Titanium-doped crystals that contain selenium: maximum atomic spin moment and maximum gap near the Fermi level

The following table covers 6 titanium-doped crystals that contain selenium and gives their maximum atomic spin moment and maximum gap near the Fermi level as calculated with r2SCAN in VASP.

\begin{tabular}{lrrrr}
\hline
crystal & crystal structure & defect & max. spin moment of an atom (μB) & max. gap near the Fermi level (eV) \\
\hline
Cr2CdSe4 & spinel & Ti-doped, cell of 28 atoms & 3.206 & 0.4 \\
BiSb3Se6 & – & Ti-doped, sheet, cell of 20 atoms & 0.880 & 0.5 \\
KFeSe2 & C2/c & Ti-doped, cell of 32 atoms & 3.383 & 0.8 \\
MgScSe2I & I-4m2 & Ti-doped, cell of 25 atoms & 0.884 & 1.1 \\
Na3CaYSe4 & P-43m & Ti-doped, cell of 36 atoms & 0.945 & 1.7 \\
MgSe & zinc blende & Ti-doped, cell of 54 atoms & 1.601 & 2.4 \\
\hline
\end{tabular}

Ti-doped KFeSe2 has the largest maximum atomic spin moment in the table, at 3.383 μB, and Ti-doped BiSb3Se6 the smallest, at 0.880 μB. In this set the maximum gap near the Fermi level does not follow the maximum atomic spin moment in any clear way.